The table lists the density, elastic constant C11 and Young's modulus of 9 crystals that contain oxygen, as calculated with PET-OMat-S in UPET.

```
crystal             density (g/cm³)  C11 (GPa)  Young's modulus (GPa)
TiNbMn2O6 (R3)                 4.90     233.45                 113.63
ZnCoO2 (P3m1)                  5.25     183.33                  97.09
ScAl2BiO6 (P-3m1)              5.68     237.07                 196.95
ZnSnO3 (R-3)                   6.46     266.31                  97.28
Zn2CdHgO4 (P3m1)               7.09     123.12                  69.45
ReO3 (ReO3 type)               7.14     591.01                 308.01
ScAuO2 (R-3m)                  8.01     181.62                  97.13
VPb2AsO6 (P4/mmm)              8.49     247.39                 190.24
TiRuPb2O6 (P4/mmm)             8.73     255.02                 183.76
```

A higher elastic constant C11 is in general accompanied by a higher Young's modulus. The tendency is not followed by ZnSnO3 and ScAl2BiO6. Although the elastic constant C11 of ZnSnO3 is higher (266.31 GPa against 237.07 GPa), its Young's modulus is lower than that of ScAl2BiO6 (97.28 GPa against 196.95 GPa). Values of elastic constant C11 extend from 123.12 GPa, calculated for Zn2CdHgO4, up to 591.01 GPa, calculated for ReO3.